Crystals of space group Pm and their mean nearest-neighbour distance and formation energy

This table holds the mean nearest-neighbour distance and formation energy of 9 crystals of space group Pm. The numbers come from PBEsol calculations run in the unnamed code. Note the difference: the mean atomic mass is not computed. It is fixed by the formula.

| crystal | mean nearest-neighbour distance (Å) | formation energy (eV/atom) | mean atomic mass (u) |
|---|---|---|---|
| Ti3PtSi4 | 2.46 | -0.6645 | 56.38 |
| SnPb3Te2Se2 | 3.01 | -0.4051 | 144.18 |
| Pt4SiGe3 | 2.46 | -0.5612 | 128.29 |
| ZrHfSi4N8 | 1.78 | -1.1499 | 35.29 |
| Nb2Cr3Mo3N8 | 2.06 | -0.6378 | 46.36 |
| Cd3Ni3S4 | 2.27 | -0.3475 | 64.15 |
| Ni2PdPtSi4 | 2.33 | -0.6269 | 66.40 |
| Ti3CoNi4Si4 | 2.33 | -0.7829 | 45.80 |
| Ba2SrTi3O9 | 2.06 | -3.2351 | 43.32 |

Crystals with a higher formation energy tend to have a higher mean atomic mass as well. The trend is not strict. For Cd3Ni3S4 the formation energy is -0.3475 eV/atom, for Pt4SiGe3 it is -0.5612 eV/atom. So Cd3Ni3S4 has the higher formation energy. But the mean atomic mass of Cd3Ni3S4 (64.15 u) is lower than that of Pt4SiGe3 (128.29 u).

Of all crystals in the table, Cd3Ni3S4 has the highest formation energy (-0.3475 eV/atom). Ba2SrTi3O9 has the lowest formation energy (-3.2351 eV/atom). The mean formation energy is -1.5608 eV/atom for the 3 crystals that contain titanium. It is -0.6214 eV/atom for the remaining crystals.